The table below gives the mean nearest-neighbour distance, effective electron mass and minimum direct gap of 7 crystals of space group Pnma, calculated with PBEsol in VASP. Unlike the other columns, the mean atomic mass is taken from the formula, not calculated.

| crystal | mean nearest-neighbour distance (Å) | electron mass (mₑ) | minimum direct gap (eV) | mean atomic mass (u) |
|---|---|---|---|---|
| CsCSN | 1.78 | 0.882 | 4.199 | 47.75 |
| InF3 | 2.11 | 0.358 | 3.043 | 42.95 |
| LaYO3 | 2.26 | 2.017 | 4.464 | 55.16 |
| Na2S | 2.77 | 0.246 | 2.150 | 26.01 |
| K2S | 3.12 | 0.313 | 2.346 | 36.75 |
| Rb2S | 3.26 | 0.289 | 2.044 | 67.67 |
| Cs2S | 3.39 | 0.292 | 2.251 | 99.29 |

The minimum direct gap is largest for LaYO3 and smallest for Rb2S, with values of 4.464 eV and 2.044 eV. On the whole, the minimum direct gap and the effective electron mass rise together: a larger minimum direct gap mostly goes with a larger effective electron mass. For Na2S and Rb2S, the relation is reversed. The minimum direct gap of Na2S is larger (2.150 eV against 2.044 eV), but its effective electron mass is smaller (0.246 mₑ against 0.289 mₑ).